## Crystals that contain platinum, density, formation energy and mean nearest-neighbour distance

This entry collects 14 crystals that contain platinum. For each one I list the density, formation energy and mean nearest-neighbour distance, calculated in VASP at the PBEsol level.

```
crystal              density (g/cm³)  formation energy (eV/atom)  mean nearest-neighbour distance (Å)
MnFe3Pt2 (P4/mmm)              13.02                     -0.0105                                2.596
Pt2WSi3 (Pmc2_1)               12.49                     -0.6146                                2.438
PtRhO4 (Cmmm)                   9.51                     -0.7524                                1.960
LiPtF6 (R-3)                    5.36                     -1.7163                                1.918
Ba2Pd5Pt5 (Cmmm)               13.15                     -0.4158                                2.766
GaCd3Pt2 (Pn-3m)               10.84                     -0.2263                                2.707
Al6PtRh4Ir (P4/mmm)             9.93                     -1.0371                                2.580
VPt8 (I4/mmm)                  20.22                     -0.2863                                2.692
TiPd2PtSi3Ge (Pm)               8.44                     -0.5395                                2.475
Al10Ni3PtRh (Pm)                5.23                     -0.5032                                2.452
Ni3Pt3P2 (P-4m2)               13.49                     -0.1266                                2.464
Pt2Ge (P-62m)                  16.84                     -0.3717                                2.484
AgAuPt3 (P-1)                  18.88                      0.0420                                2.750
La4PtO8 (Cmmm)                  7.97                     -2.7888                                2.133
```

I get the lowest formation energy for La4PtO8 (-2.7888 eV/atom) and the highest formation energy for AgAuPt3 (0.0420 eV/atom). On the whole the formation energy goes up with the density, with some exceptions. Al6PtRh4Ir and Al10Ni3PtRh do not fit the trend: density 9.93 g/cm³ against 5.23 g/cm³, yet formation energy -1.0371 eV/atom against -0.5032 eV/atom, so the formation energy of Al6PtRh4Ir is lower.